# Computed minimum direct gaps for crystals of three elements

Using optB86b-vdW in VASP, we calculated the minimum direct gaps of 7 crystals of three elements, and the results are listed below. The structures used here had been relaxed beforehand with a different method, r2SCAN+D3(BJ). The column for mean atomic mass is taken from the formula of each crystal, not from the calculations.

| crystal | minimum direct gap (eV) | mean atomic mass (u) |
|---|---|---|
| Sn2SeS3 (Cm) | 1.231 | 68.8 |
| InBi3S6 (R3m) | 0.881 | 93.4 |
| BiBrO (P4/nmm) | 2.335 | 101.6 |
| BeIBr (Ima2) | 4.545 | 71.9 |
| NbI2O (C2) | 0.837 | 90.7 |
| TiGeTe6 (C2/m) | 0.353 | 110.8 |
| BiSbTe3 (R3m) | 0.259 | 142.7 |

For minimum direct gap, the extremes are BeIBr (4.545 eV), with the largest value, and BiSbTe3 (0.259 eV), with the smallest value. A higher mean atomic mass mostly comes with a smaller minimum direct gap in this table, though not in every case. Exceptions exist. For BiBrO, the mean atomic mass is 101.6 u and the minimum direct gap 2.335 eV, for NbI2O they are 90.7 u and 0.837 eV, so the mean atomic mass of BiBrO is higher while its minimum direct gap is larger.